## Calculated shear modulus, longitudinal speed of sound and elastic constant C13 of crystals that contain zinc

This table summarizes calculated values of shear modulus, longitudinal speed of sound and elastic constant C13 for 10 crystals that contain zinc. Each value comes from PET-OMAD-S, as implemented in UPET.

```json
[
  {"crystal": "ZnSiBiAs (R3m)", "shear modulus (GPa)": 23, "longitudinal speed of sound (km/s)": 3.6, "C13 (GPa)": 22},
  {"crystal": "ZnHgSnSe4 (I-4)", "shear modulus (GPa)": 16, "longitudinal speed of sound (km/s)": 2.9, "C13 (GPa)": 25},
  {"crystal": "Zn3HgTe4 (P3m1)", "shear modulus (GPa)": 18, "longitudinal speed of sound (km/s)": 3.3, "C13 (GPa)": 27},
  {"crystal": "ZnCd2Te3 (P3m1)", "shear modulus (GPa)": 17, "longitudinal speed of sound (km/s)": 3.4, "C13 (GPa)": 28},
  {"crystal": "Zn2HgTeSe2 (P3m1)", "shear modulus (GPa)": 20, "longitudinal speed of sound (km/s)": 3.5, "C13 (GPa)": 34},
  {"crystal": "ZnCd2Se3 (P3m1)", "shear modulus (GPa)": 18, "longitudinal speed of sound (km/s)": 3.7, "C13 (GPa)": 37},
  {"crystal": "Zn3In2 (R-3m)", "shear modulus (GPa)": 13, "longitudinal speed of sound (km/s)": 3.1, "C13 (GPa)": 39},
  {"crystal": "Zn3Te2S (I-4m2)", "shear modulus (GPa)": 27, "longitudinal speed of sound (km/s)": 4.1, "C13 (GPa)": 43},
  {"crystal": "Zn2CdS3 (I-4m2)", "shear modulus (GPa)": 27, "longitudinal speed of sound (km/s)": 4.9, "C13 (GPa)": 59},
  {"crystal": "MgZnO2 (P-4m2)", "shear modulus (GPa)": 42, "longitudinal speed of sound (km/s)": 6.6, "C13 (GPa)": 114}
]
```

In most cases, a crystal with a higher longitudinal speed of sound than another also has a higher elastic constant C13. Not every pair follows this pattern. Although ZnSiBiAs has a higher longitudinal speed of sound than Zn3In2, 3.6 km/s versus 3.1 km/s, its elastic constant C13 of 22 GPa is lower than that of Zn3In2, which is 39 GPa. The elastic constant C13 ranges from 22 GPa for ZnSiBiAs to 114 GPa for MgZnO2.